Unnamed-code calculations at the PBEsol level gave the surface energy, work function and mean nearest-neighbour distance of the 9 films that contain silver listed here.

\begin{tabular}{lrrrrr}
\hline
crystal & crystal structure & film & surface energy (J/m²) & work function (eV) & mean nearest-neighbour distance (Å) \\
\hline
AgAu5(110) & C2/m & 10.9 Å & 1.3 & 5.0 & 2.78 \\
AgMo(010) & P2\_1/m & 10.2 Å & 2.1 & 4.6 & 2.54 \\
In5Ag2(100) & C2/m & 5.0 Å & 0.6 & 4.0 & 2.98 \\
ThAgPO(100) & P4/nmm & 9.9 Å & 1.6 & 3.4 & 2.41 \\
NiAg2Sn(100) & P4/nmm & 4.2 Å & 1.1 & 4.3 & 2.61 \\
AlAgO2(10-10) & R-3m & 5.8 Å & 2.4 & 5.7 & 1.89 \\
AgAu2Pt3(100) & C2 & 4.6 Å & 1.3 & 5.5 & 2.73 \\
AgPd3(100) & I4/mmm & 7.8 Å & 1.7 & 5.1 & 2.72 \\
AgAu3(010) & C2/m & 7.2 Å & 1.2 & 4.9 & 2.79 \\
\hline
\end{tabular}

The mean nearest-neighbour distance ranges from 1.89 Å for AlAgO2(10-10) to 2.98 Å for In5Ag2(100). Crystals with a larger mean nearest-neighbour distance mostly have a lower surface energy. AgAu5(110) runs against this: its mean nearest-neighbour distance is larger than that of NiAg2Sn(100) (2.78 Å against 2.61 Å), but its surface energy is higher (1.3 J/m² against 1.1 J/m²).